### Comparison of point defects in crystals that contain carbon by calculated change in volume per atom and density of states near the Fermi level

For 12 point defects in crystals that contain carbon, the change in volume per atom and density of states near the Fermi level were calculated with r2SCAN using the unnamed code, and the results are given in the table.

| crystal | crystal structure | defect | change in volume (%) | DOS within 0.4 eV of the Fermi level (states/eV per atom) |
|---|---|---|---|---|
| Ti4C3N | R-3m | B-doped, cell of 32 atoms | 1.1 | 0.165 |
| TaNb3C3 | R3m | V-doped, cell of 28 atoms | −1.0 | 0.354 |
| HfWGeC | R3m | B-doped, cell of 28 atoms | 0.5 | 0.327 |
| Ti3Nb2CN4 | Cm | Bi-doped, cell of 30 atoms | 3.8 | 0.371 |
| Ti7C3N4 | R3m | 8.33% S | 2.8 | 0.315 |
| ZrHf3C4 | Pmmm | Sc-doped, cell of 32 atoms | −0.3 | 0.139 |
| Ti8C5 | R-3m | F-doped, cell of 26 atoms | 0.4 | 0.500 |
| Si4GeC3 | Pm | B-doped, cell of 32 atoms | −2.3 | 0.062 |
| Hf2CN | C2/m | Ta-doped, cell of 32 atoms | −0.7 | 0.222 |
| Ti3AlC2 | P6_3/mmc | Hf-doped, cell of 48 atoms | 0.9 | 0.295 |
| TiTaNb2C4 | P4mm | V-doped, cell of 32 atoms | −1.2 | 0.332 |
| Si2Ge2SnC | Cm | 16.7% Bi | 1.1 | 0.156 |

The change in volume per atom is largest for Bi-doped Ti3Nb2CN4 (3.8 %) and smallest for B-doped Si4GeC3 (−2.3 %). For the crystals considered here, change in volume per atom and density of states near the Fermi level vary largely independently of each other. The 4 crystals that contain nitrogen have a mean change in volume per atom of 1.8 %, compared with −0.2 % for the remaining crystals.